## Mean nearest-neighbour distance and surface energy of films that contain aluminium

We calculated the mean nearest-neighbour distance and surface energy of 9 films that contain aluminium with PET-OMAD-S. The calculations were run in UPET 0.3.1. The results are in the table.

| crystal | crystal structure | film | mean nearest-neighbour distance (Å) | surface energy (J/m²) |
|---|---|---|---|---|
| Al4Ni3(001) | C2/m | 9.1 Å | 2.36 | 1.606 |
| AlAs(10-10) | wurtzite | 6.9 Å | 2.41 | 0.686 |
| AlGaInP3(11-20) | P3m1 | 4.0 Å | 2.33 | 0.687 |
| Al4CuIr(11-20) | R-3m | 4.1 Å | 2.43 | 1.458 |
| GaAlN2(010) | Cm | 4.8 Å | 1.84 | 2.153 |
| AlGaO3(110) | C2/m | 11.6 Å | 1.78 | 2.094 |
| AlCu3(010) | P2_1/m | 4.0 Å | 2.46 | 1.790 |
| AlInSbP(11-20) | P3m1 | 6.4 Å | 2.49 | 0.442 |
| Al3Sb2P(100) | I-4m2 | 10.6 Å | 2.50 | 0.655 |

In most cases, a higher surface energy goes with a smaller mean nearest-neighbour distance. There may be exceptions. An exception is AlCu3(010). Its surface energy is higher than that of AlGaInP3(11-20), at 1.790 J/m² against 0.687 J/m². Its mean nearest-neighbour distance is larger, though, at 2.46 Å against 2.33 Å. The mean nearest-neighbour distance is largest for Al3Sb2P(100), at 2.50 Å. It is smallest for AlGaO3(110), at 1.78 Å.